# Mean nearest-neighbour distance and surface energy across films that contain gallium

The mean nearest-neighbour distance and surface energy of 14 films that contain gallium were calculated with PET-MAD-S 1.6 in UPET 0.3.1 and are gathered in the table that follows.

| crystal | crystal structure | film | mean nearest-neighbour distance (Å) | surface energy (J/m²) |
|---|---|---|---|---|
| GaInN2(100) | Pmn2_1 | 5.0 Å | 1.93 | 1.569 |
| GaSe(11-20) | NiAs type | 13.4 Å | 2.66 | 0.169 |
| Th2Ga(100) | I4/mcm | 11.2 Å | 3.03 | 1.507 |
| GaW4S8(001) | F-43m | 4.9 Å | 2.33 | 0.547 |
| Ta3Ga2(100) | P4/mbm | 10.3 Å | 2.59 | 2.913 |
| Al3GaP4(010) | Cm | 7.7 Å | 2.32 | 0.884 |
| NaGaSe2(101) | I4/mcm | 4.9 Å | 2.56 | 0.217 |
| Ga2AsP(11-20) | R3m | 8.0 Å | 2.36 | 0.744 |
| GaAlAs2(100) | Pmn2_1 | 8.1 Å | 2.43 | 0.760 |
| GaBi(110) | zinc blende | 6.8 Å | 2.75 | 0.415 |
| LiGaS2(11-20) | P3m1 | 15.2 Å | 2.24 | 0.261 |
| GaHg(001) | P2_13 | 8.6 Å | 2.72 | 0.049 |
| AlGa(100) | Cmmm | 10.1 Å | 2.81 | 0.721 |
| Ti6Al5Ga(001) | C2/m | 5.9 Å | 2.76 | 1.930 |

Across these crystals, knowing the surface energy says little about the mean nearest-neighbour distance. Of the crystals in the table, Ta3Ga2(100) has the highest surface energy, at 2.913 J/m², and GaHg(001) has the lowest, at 0.049 J/m².